Distance to the site's neighbours and change in volume per atom for a set of point defects in crystals that contain selenium

The following values of distance to the site's neighbours and change in volume per atom were computed for 10 point defects in crystals that contain selenium. All calculations were performed with SevenNet-0 in SevenNet.

| crystal | crystal structure | defect | mean distance to neighbours (Å) | change in volume (%) |
|---|---|---|---|---|
| Sr2SeS | P4/nmm | 12.5% Sb | 3.1985 | 1.938 |
| InAgSe2 | P3m1 | Te-doped, cell of 36 atoms | 2.7300 | 1.115 |
| Zn6TeSeS4 | R3 | Al-doped, cell of 24 atoms | 2.3824 | 0.993 |
| Zn3Al2Se6 | R3 | Cd-doped, cell of 44 atoms | 2.6633 | 0.632 |
| Zn3SeS2 | R3 | Al-doped, cell of 24 atoms | 2.3103 | 0.482 |
| ZnHgTeSe | R3m | In-doped, cell of 28 atoms | 2.7323 | 0.262 |
| SrLa2Se2S2 | Cc | 12.5% P | 3.1714 | 0.080 |
| Mo3Se4 | R-3 | W-doped, cell of 28 atoms | 2.6728 | -0.092 |
| GeSn2Te2Se | P3m1 | In-doped, cell of 24 atoms | 3.1885 | -0.495 |
| BaCd2SeC | P3m1 | As-doped, −1% biaxial strain in the (0001) plane, cell of 30 atoms | 2.6569 | -0.630 |

The change in volume per atom ranges from -0.630 % for As-doped BaCd2SeC to 1.938 % for Sr2SeS with 12.5% Sb. The distance to the site's neighbours and the change in volume per atom appear to vary independently of each other in this set. If the crystals that contain sulfur are taken separately, 4 in number, their mean change in volume per atom is found to be 0.873 %, compared with 0.132 % for the remainder.